Table of elastic constant C44 and elastic constant C12 for crystals that contain nickel

The table lists the elastic constant C44 and elastic constant C12 of 12 crystals that contain nickel, calculated with PET-OMat-S in UPET 0.3.1.

| crystal | structure | C44 (GPa) | C12 (GPa) |
|---|---|---|---|
| CoNiCu2 | P4mm | 99 | 75 |
| CoNi6Pd | R-3m | 10 | 152 |
| NiPt | P4/mmm | 112 | 141 |
| Nb2CoNi2Si4 | P3m1 | 65 | 124 |
| Ni3HgC | Pm-3m | 43 | 136 |
| Ni4Cu5Sn3 | P3m1 | 27 | 110 |
| Ni2CuPb | P3m1 | 11 | 110 |
| InNiSn | half-Heusler | 32 | 52 |
| CaCoNiAs2 | I-4m2 | 47 | 37 |
| Mn2NiPdSb2 | P-62m | 10 | 210 |
| Mn3Ni5 | Im-3m | 120 | 162 |
| TiCoNiSi3 | R3m | 66 | 124 |

The elastic constant C12 shows no obvious dependence on the elastic constant C44 across the table. Some of the crystals here exist only on paper, and calculations of this sort cannot show which of them can be made.